We calculate density of states near the Fermi level, surface energy and work function for 13 films that contain carbon with LDA, running VASP 6.6.1, and list the results below.

| crystal | crystal structure | film | DOS within 0.2 eV of the Fermi level (states/eV per atom) | surface energy (J/m²) | work function (eV) |
|---|---|---|---|---|---|
| Hf2CN(10-10) | P-3m1 | 5.4 Å | 0.74 | 2.90 | 3.703 |
| RbC8(10-10) | P6/mmm | 4.3 Å | 0.20 | 2.51 | 4.396 |
| HfC(110) | rock salt | 9.7 Å | 0.32 | 4.09 | 3.832 |
| TaC(110) | zinc blende | 8.4 Å | 0.35 | 2.60 | 4.410 |
| Hf3TiC4(11-20) | R-3m | 8.0 Å | 0.41 | 4.00 | 4.074 |
| ZrHfC(100) | Pmn2_1 | 8.3 Å | 0.67 | 2.77 | 3.386 |
| NbWCN(010) | Cm | 8.7 Å | 0.52 | 3.78 | 4.529 |
| HfMoCN(11-20) | P3m1 | 4.4 Å | 0.76 | 3.15 | 4.088 |
| TaNbWC3(110) | I4mm | 6.6 Å | 0.48 | 1.80 | 4.143 |
| VBC(11-20) | P-6m2 | 6.9 Å | 0.62 | 2.22 | 5.234 |
| TiTaNbC3(11-20) | P3m1 | 9.3 Å | 0.37 | 3.87 | 4.176 |
| TaVC2(10-10) | R-3m | 5.2 Å | 0.52 | 3.83 | 4.550 |
| Hf4CN2(100) | I4/mmm | 6.7 Å | 0.47 | 2.00 | 3.185 |

The density of states near the Fermi level is highest for HfMoCN(11-20) (0.76 states/eV per atom) and lowest for RbC8(10-10) (0.20 states/eV per atom). For this set, knowing the surface energy tells us little about the density of states near the Fermi level.